**Crystals of three elements and their Poisson's ratio and longitudinal speed of sound**

For 9 crystals of three elements, the Poisson's ratio and longitudinal speed of sound were calculated with r2SCAN, using the unnamed plane-wave code. The results are given in the following table. Unlike the other columns, the mean atomic mass was derived from the formula of each crystal rather than calculated.

\begin{tabular}{lrrrr}
\hline
crystal & structure & Poisson's ratio & mean atomic mass (u) & longitudinal speed of sound (km/s) \\
\hline
CaGeO3 & cubic perovskite & 0.2290 & 32.14 & 8.69 \\
TiTaSi4 & P2/c & 0.1925 & 56.86 & 7.20 \\
SrTiO3 & R3m & 0.2890 & 36.70 & 7.06 \\
ScWO4 & Cmmm & 0.3142 & 48.80 & 7.03 \\
Al2AsP & P-6m2 & 0.3277 & 39.96 & 6.32 \\
GaIn6P7 & R3 & 0.2778 & 69.68 & 5.08 \\
MgCd3S4 & P-43m & 0.3645 & 61.22 & 4.52 \\
CdBiO3 & R3 & 0.3513 & 73.88 & 4.44 \\
GaIn6As7 & R3 & 0.2790 & 91.65 & 4.27 \\
\hline
\end{tabular}

The highest longitudinal speed of sound in the table was found for CaGeO3 (8.69 km/s), the lowest for GaIn6As7 (4.27 km/s). In most cases, a higher mean atomic mass was accompanied by a lower longitudinal speed of sound. This did not hold for TiTaSi4 and Al2AsP. The mean atomic mass of TiTaSi4, 56.86 u, exceeded that of Al2AsP, 39.96 u, but the longitudinal speed of sound of TiTaSi4 was higher, at 7.20 km/s against 6.32 km/s.